We calculated the effective electron mass and effective hole mass of 6 crystals that contain indium with WC, using FLEUR MaX-R8.1, and collect the results here. All calculations start from structures relaxed with PBE+D3(BJ). Unlike the other columns, the mean atomic mass is taken from the formula rather than calculated.

\begin{tabular}{lrrr}
\hline
crystal & mean atomic mass (u) & electron mass (mₑ) & hole mass (mₑ) \\
\hline
InS (C2/m) & 73.4 & 0.261 & 0.29 \\
InSe (C2/m) & 96.9 & 0.197 & 0.25 \\
GaInS2 (P6\_3mc) & 62.2 & 0.149 & 0.28 \\
GaInSeS (R3m) & 73.9 & 0.116 & 0.25 \\
In2SeS (R3m) & 85.2 & 0.081 & 0.13 \\
In4Se3S (P3m1) & 91.0 & 0.080 & 0.14 \\
\hline
\end{tabular}

There is a tendency for the effective electron mass and the effective hole mass to rise together, so a larger effective electron mass usually comes with a larger effective hole mass. The trend does not hold for InSe and GaInS2. With 0.197 mₑ against 0.149 mₑ, InSe has the larger effective electron mass, and still its effective hole mass, at 0.25 mₑ, is smaller than that of GaInS2, at 0.28 mₑ. Of all the crystals listed, InS has the largest effective electron mass (0.261 mₑ) and In4Se3S the smallest (0.080 mₑ).